**Table of Fermi velocity and volume per atom: crystals of space group F-43m that contain tin**

Logged here are 17 crystals of space group F-43m that contain tin with their Fermi velocity and volume per atom, computed at the r2SCAN level using VASP 6.6.1. These results do not establish that each crystal can be made. Some have only ever been proposed on paper.

\begin{tabular}{lrr}
\hline
crystal & mean Fermi velocity (×10⁵ m/s) & volume per atom (Å³) \\
\hline
Ni2CuSn & 6.45 & 13.051 \\
LiCdAuSn & 10.90 & 19.211 \\
Fe2PtSn & 5.80 & 15.027 \\
LiScAuSn & 4.41 & 18.507 \\
NiCuAgSn & 8.91 & 15.082 \\
Cd2AgSn & 10.86 & 22.273 \\
MgAgAuSn & 9.10 & 19.245 \\
Sc2AuSn & 1.47 & 21.094 \\
Na2AgSn & 7.06 & 22.071 \\
Ni2AgSn & 6.12 & 14.644 \\
Mg2AuSn & 10.03 & 20.586 \\
LiInAuSn & 9.18 & 20.394 \\
LiZnAuSn & 11.35 & 17.436 \\
Li2AuSn & 10.88 & 16.990 \\
Cu2PdSn & 11.14 & 14.863 \\
Cu2AuSn & 12.01 & 15.991 \\
Na2AuSn & 7.64 & 21.104 \\
\hline
\end{tabular}

Volume per atom and Fermi velocity do not appear to be connected in any clear way across these crystals. The largest volume per atom in the table belongs to Cd2AgSn (22.273 Å³), and the smallest to Ni2CuSn (13.051 Å³). Although the volume per atom of Fe2PtSn (15.027 Å³) is close to that of Cu2PdSn (14.863 Å³), the Fermi velocity is quite different, 5.80 ×10⁵ m/s for Fe2PtSn and 11.14 ×10⁵ m/s for Cu2PdSn. Averaged over the 3 crystals that contain nickel, the volume per atom is 14.259 Å³. For the remainder the average is 18.914 Å³.